# Density, lattice parameter a and band gap for a set of crystals of space group P2_12_12_1 that contain oxygen

Table contents: density, lattice parameter a and band gap of 8 crystals of space group P2_12_12_1 that contain oxygen, from r2SCAN calculations performed with the unnamed plane-wave code. The mean atomic masses listed are formula-based values, not calculation results.

```
crystal  density (g/cm³)  mean atomic mass (u)  a (Å)  band gap (eV)
Rb2PbO2            5.457                 82.03  5.829            2.8
Rb2SnO2            4.373                 64.33  5.778            2.5
Na2PbO2            5.684                 57.04  5.070            2.7
Li2PbO2            6.254                 50.62  5.314            2.5
HfTiO4             6.772                 48.39  5.345            3.0
KSi2BO6            2.742                 20.21  4.705            6.2
TiVO4              4.305                 27.13  5.125            0.3
TiSnO4             5.442                 38.43  5.327            3.1
```

A larger lattice parameter a is mostly accompanied by a higher mean atomic mass. TiSnO4 deviates from this trend: its lattice parameter a (5.327 Å) exceeds that of Na2PbO2 (5.070 Å), yet its mean atomic mass (38.43 u) is lower than that of Na2PbO2 (57.04 u). The lattice parameter a of Rb2PbO2, 5.829 Å, is the maximum of the set. The minimum, 4.705 Å, belongs to KSi2BO6.